For 12 films with (111) faces I calculated the mean nearest-neighbour distance and work function with PBEsol, using the unnamed plane-wave code, and collected the results below.

```
crystal,crystal structure,film,mean nearest-neighbour distance (Å),work function (eV)
NaPb3(111),Cu3Au type,14.0 Å,3.350,3.66
ThTl3(111),Cu3Au type,11.0 Å,3.251,3.76
RbNaSbCl6(111),–,"12 Å, Na at the surface",2.654,5.88
W(111),bcc,16.4 Å,2.639,4.27
TiPt3(111),–,"9 Å, Pt at the surface",2.625,5.35
Ga2Au(111),–,"14 Å, Ga at the surface",2.623,4.27
Ru(111),–,"11 Å, Ru at the surface",2.600,5.09
Al2Au(111),antifluorite,10.4 Å,2.566,4.22
W2Mo9(111),–,"10 Å, W at the surface",2.566,4.29
AlFe3(111),Cu3Au type,10.4 Å,2.485,4.91
Ti2Al3Co3(111),–,"8 Å, Al at the surface",2.397,4.10
V(111),bcc,7.7 Å,2.375,3.83
```

Of all the crystals here, NaPb3(111) has the smallest work function, 3.66 eV, and RbNaSbCl6(111) the largest, 5.88 eV. Sorting by work function tells little about mean nearest-neighbour distance. The two look unrelated in this set. ThTl3(111) and V(111) have nearly the same work function (3.76 eV and 3.83 eV) but clearly different values of mean nearest-neighbour distance: 3.251 Å and 2.375 Å.